Crystals of space group P4/mmm, calculated longitudinal speed of sound, Debye temperature and density of states near the Fermi level

For 19 crystals of space group P4/mmm, the table lists longitudinal speed of sound, Debye temperature and density of states near the Fermi level as calculated at the PBE level in the unnamed plane-wave code.

| crystal | longitudinal speed of sound (km/s) | elastic Debye temperature (K) | DOS within 0.2 eV of the Fermi level (states/eV per atom) |
|---|---|---|---|
| ZnAgPt2 | 3.908 | 245.0 | 0.34 |
| K2IrMoO6 | 6.978 | 571.0 | 0.40 |
| BaMg4Si3 | 6.103 | 439.5 | 0.16 |
| Ti2MnFe | 6.684 | 504.8 | 0.62 |
| ZnSnPF | 3.806 | 240.9 | 0.38 |
| Pt2SiGe | 3.707 | 143.9 | 0.45 |
| CoAu | 3.969 | 261.3 | 1.18 |
| TiWC2 | 7.665 | 696.9 | 0.38 |
| AlCo2W | 6.109 | 506.1 | 0.48 |
| SrCaNb2O6 | 7.301 | 533.5 | 0.26 |
| InPt5Pb | 3.621 | 218.1 | 0.46 |
| CoSnPF | 4.300 | 296.0 | 0.64 |
| GaInS2 | 4.325 | 265.3 | 0.39 |
| W2SiC | 5.199 | 346.1 | 0.59 |
| K2RuMoO6 | 7.850 | 657.8 | 0.35 |
| TiAlIr2 | 5.312 | 387.6 | 0.40 |
| NbAlCo2 | 6.411 | 489.8 | 0.75 |
| Ba2TiRuO6 | 6.492 | 525.8 | 0.38 |
| ZrHfC2 | 6.927 | 595.4 | 0.14 |

The Debye temperature is highest for TiWC2 and lowest for Pt2SiGe. Where the longitudinal speed of sound is higher, the Debye temperature tends to be higher too. The tendency does not hold for SrCaNb2O6 and ZrHfC2. Although SrCaNb2O6 has the higher longitudinal speed of sound, 7.301 km/s compared with 6.927 km/s, its Debye temperature of 533.5 K is lower than the 595.4 K of ZrHfC2. Among the 3 entries that contain platinum, the Debye temperature averages 202.3 K. The remaining crystals average 457.4 K.

These results say nothing about whether each crystal can actually be made. Some of them exist only on paper.